What we had here were 6 films with (110) faces, and for each of them we calculated the electron affinity and minimum direct gap with PBE+D3(BJ), using VASP 6.6.1. All the crystal structures had been relaxed beforehand with r2SCAN, and those were the structures the calculations used.

| crystal | crystal structure | film | electron affinity (eV) | minimum direct gap (eV) |
|---|---|---|---|---|
| AlP(110) | zinc blende | 17.4 Å | 4.477 | 1.571 |
| CuPN2(110) | I-42d | 6.2 Å | 4.055 | 1.710 |
| NaLiSiH6(110) | F-43m | 7.5 Å | 2.857 | 1.729 |
| Li2SiO3(110) | Cmc2_1 | 4.6 Å | 2.416 | 4.206 |
| Sr2SeS(110) | P4/mmm | 9.3 Å | 2.055 | 2.455 |
| H4BrN(110) | P-43m | 14.0 Å | 1.794 | 3.748 |

- When we lined up electron affinity against minimum direct gap, the crystals with a larger electron affinity mostly had a smaller minimum direct gap, though not in every case.
- An exception we marked was Li2SiO3(110). Its electron affinity of 2.416 eV was larger than the 2.055 eV of Sr2SeS(110), but its minimum direct gap of 4.206 eV came out larger than the 2.455 eV of Sr2SeS(110).
- The largest electron affinity in the table belonged to AlP(110) (4.477 eV), and the smallest electron affinity belonged to H4BrN(110) (1.794 eV).